**Computed Debye temperature, longitudinal speed of sound, elastic constant C44 and elastic constant C13 of selected crystals of three elements**

The table below lists the Debye temperature, longitudinal speed of sound, elastic constant C44 and elastic constant C13 of 14 crystals of three elements. All values were calculated with PBE in GPAW 26.7.0.

| crystal | structure | elastic Debye temperature (K) | longitudinal speed of sound (km/s) | C44 (GPa) | C13 (GPa) |
|---|---|---|---|---|---|
| K2SnF6 | P-3m1 | 208.82 | 3.2 | 4.40 | 15 |
| Ag3I2Br | P-3m1 | 134.00 | 2.7 | 9.88 | 30 |
| ZnCd2Te3 | P3m1 | 174.11 | 3.3 | 13.90 | 24 |
| MgSnTe2 | P4/mmm | 229.21 | 3.7 | 17.52 | 12 |
| MgCd2Te3 | I-4m2 | 167.05 | 3.3 | 18.31 | 30 |
| ZnHgS2 | P3m1 | 223.89 | 3.8 | 19.30 | 40 |
| GaAlSb2 | P3m1 | 260.82 | 4.3 | 22.17 | 21 |
| CaMg2Sb2 | P-3m1 | 281.21 | 4.4 | 27.15 | 21 |
| AlIn2Sb3 | I-4m2 | 212.59 | 3.7 | 28.02 | 29 |
| Al2SbP | P3m1 | 361.02 | 5.6 | 28.20 | 30 |
| Ga2CS | P3m1 | 431.80 | 5.7 | 32.19 | 27 |
| SnPbSe2 | R-3m | 217.40 | 3.5 | 41.48 | 34 |
| Zr2SN2 | P6_3/mmc | 493.81 | 6.8 | 77.56 | 96 |
| TaCrC2 | P4/mmm | 639.59 | 7.1 | 145.06 | 99 |

The elastic constant C44 and the longitudinal speed of sound tend to go together in this table: a higher elastic constant C44 usually comes with a higher longitudinal speed of sound. Compare SnPbSe2 with GaAlSb2. Although SnPbSe2 has the higher elastic constant C44 (41.48 GPa versus 22.17 GPa), its longitudinal speed of sound of 3.5 km/s is lower than the 4.3 km/s of GaAlSb2. TaCrC2 has the highest elastic constant C44 in the table (145.06 GPa), and K2SnF6 the lowest (4.40 GPa).